**Calculated mean nearest-neighbour distance, surface energy, work function and density of states near the Fermi level for films that contain nickel**

This entry recorded the mean nearest-neighbour distance, surface energy, work function and density of states near the Fermi level of 12 films that contain nickel. All values were calculated at the PBE level with VASP.

| crystal | crystal structure | film | mean nearest-neighbour distance (Å) | surface energy (J/m²) | work function (eV) | DOS within 0.2 eV of the Fermi level (states/eV per atom) |
|---|---|---|---|---|---|---|
| NiPt(110) | P4/mmm | 11.5 Å | 2.607 | 2.01 | 5.3 | 1.508 |
| NiPtSiGe(100) | Pmn2_1 | 3.6 Å | 2.386 | 1.09 | 4.8 | 0.592 |
| KNiS2(001) | C2/c | 5.1 Å | 2.357 | 0.36 | 4.8 | 1.447 |
| NiPdGe(100) | P4/nmm | 5.5 Å | 2.411 | 1.44 | 4.6 | 0.515 |
| Al2CoNi(110) | Pmm2 | 8.7 Å | 2.420 | 1.32 | 4.5 | 0.872 |
| NiPdSi2(010) | P2_1/m | 5.1 Å | 2.293 | 1.42 | 4.5 | 0.372 |
| NiSi2(111) | fluorite | 9.4 Å | 2.330 | 1.01 | 4.5 | 0.366 |
| Al3Ni2(0001) | P-3m1 | 14.7 Å | 2.439 | 1.70 | 4.3 | 0.267 |
| Al5Ni2(11-20) | R-3m | 7.1 Å | 2.462 | 1.29 | 4.3 | 0.539 |
| ZrNiSi2(100) | Pmn2_1 | 7.7 Å | 2.433 | 1.33 | 4.0 | 0.355 |
| ZrNi(001) | Cmcm | 10.0 Å | 2.593 | 1.85 | 3.9 | 0.899 |
| Zr2NiP(010) | P2_1/m | 5.5 Å | 2.464 | 1.97 | 3.5 | 1.167 |

The largest mean nearest-neighbour distance was calculated for NiPt(110), at 2.607 Å, and the smallest mean nearest-neighbour distance for NiPdSi2(010), at 2.293 Å. Crystals with a larger mean nearest-neighbour distance tended to have a higher surface energy as well. An exception was Al5Ni2(11-20): its mean nearest-neighbour distance of 2.462 Å was larger than the 2.411 Å of NiPdGe(100), yet its surface energy, 1.29 J/m², was lower than that of NiPdGe(100), 1.44 J/m².